Formation energy and lattice parameter a of crystals of space group R32 that contain sulfur

We tabulate the formation energy and lattice parameter a for 7 crystals of space group R32 that contain sulfur. Every entry was calculated. The method is SevenNet-l3i5, and the program is SevenNet.

```
crystal   formation energy (eV/atom)  a (Å)
Ni3S2                         −0.389   5.71
Sc4S3O3                       −2.523   5.87
Mg3S2                         −0.683   6.06
AlInS3                        −0.752   6.40
Zr3Te2S                       −1.021   6.43
LaYAl2S6                      −1.477   6.75
Al3S2                         −0.084   7.65
```

In this table, the lattice parameter a and the formation energy show no clear relation.